Calculations with r2SCAN in Quantum ESPRESSO 7.5 gave the Fermi velocity and density of states near the Fermi level listed here for 16 crystals of two elements. All calculations use crystal structures relaxed previously with PBEsol. No calculation is needed for the mean atomic mass, which follows from the formula.

```
crystal    structure  mean Fermi velocity (×10⁵ m/s)  mean atomic mass (u)  DOS within 0.2 eV of the Fermi level (states/eV per atom)
TiTa            Cmmm                             3.7                   114                                                       1.61
TiAl         WC type                             3.3                    37                                                       1.08
NbP      zinc blende                             3.1                    62                                                       1.01
AgMo3         P4/mmm                             3.5                    99                                                       0.89
NbCo3     Cu3Au type                             2.9                    67                                                       0.84
MoN         wurtzite                             3.5                    55                                                       0.60
LaPd2         P6/mmm                             4.7                   117                                                       0.53
MoB2          P6/mmm                             6.8                    39                                                       0.47
CrP          WC type                             4.3                    41                                                       0.47
NbW3          P4/mmm                             8.1                   161                                                       0.37
WP           WC type                             6.9                   107                                                       0.37
MoP          WC type                             6.6                    63                                                       0.36
TaC      zinc blende                             7.0                    96                                                       0.36
LiPt         WC type                             9.1                   101                                                       0.28
NiSi2       fluorite                             7.2                    38                                                       0.27
SiC          WC type                            11.4                    20                                                       0.27
```

At 11.4 ×10⁵ m/s, the Fermi velocity of SiC is the highest in the table. The lowest is that of NbCo3, at 2.9 ×10⁵ m/s. Where the Fermi velocity is higher, the density of states near the Fermi level is mostly lower.

TiTa departs from this pattern relative to NbCo3. Its Fermi velocity is higher, 3.7 ×10⁵ m/s against 2.9 ×10⁵ m/s, while its density of states near the Fermi level is higher, 1.61 states/eV per atom against 0.84 states/eV per atom. NbW3 and MoP also break the tendency: NbW3 has the higher Fermi velocity (8.1 ×10⁵ m/s against 6.6 ×10⁵ m/s), yet its density of states near the Fermi level is higher (0.37 states/eV per atom against 0.36 states/eV per atom). The series CrP 4.3 ×10⁵ m/s, MoP 6.6 ×10⁵ m/s, WP 6.9 ×10⁵ m/s shows the Fermi velocity rising at every step down the group.